This table lists maximum shift of a host atom, gap between filled and empty levels and defect formation energy for 11 oxygen interstitials, all calculated with rev-vdW-DF2 in VASP.

| crystal | crystal structure | defect | max. shift of a host atom (Å) | gap between filled and empty levels (eV) | defect formation energy (eV) |
|---|---|---|---|---|---|
| BN | Fmm2 | O interstitial, cell of 25 atoms | 0.242 | 2.95 | 1.5 |
| AlBN2 | Cm | O interstitial, cell of 33 atoms | 0.732 | 2.19 | -0.1 |
| GeSnO2 | P4/nmm | O interstitial, cell of 33 atoms | 0.311 | 1.28 | -2.3 |
| WS2 | P6_3/mmc | O interstitial, cell of 25 atoms | 0.293 | 0.86 | -0.1 |
| Zr2HfS6 | P-3m1 | O interstitial, cell of 37 atoms | 0.941 | 0.53 | -1.4 |
| MoTe2 | P6_3/mmc | O interstitial, cell of 25 atoms | 0.092 | 0.42 | -1.0 |
| PtSnSe2S2 | P3m1 | O interstitial, cell of 25 atoms | 0.206 | 0.39 | -1.0 |
| PtSnSe3S | Pm | O interstitial, cell of 25 atoms | 0.383 | 0.26 | -0.9 |
| GeSb2Se4 | R3m | O interstitial, cell of 29 atoms | 0.524 | 0.19 | -0.7 |
| Mo2Te3Se | P-3m1 | O interstitial, cell of 37 atoms | 0.125 | 0.13 | -1.1 |
| PdSeS | Pca2_1 | O interstitial, cell of 25 atoms | 0.456 | 0.00 | 0.0 |

As far as this table goes, defect formation energy and maximum shift of a host atom look unrelated. Of all the crystals listed, the O interstitial in BN comes out with the highest defect formation energy, 1.5 eV, while the O interstitial in GeSnO2 has the lowest, -2.3 eV.

All defects are taken as neutral. Their energies refer to exchanging atoms with the pure elements.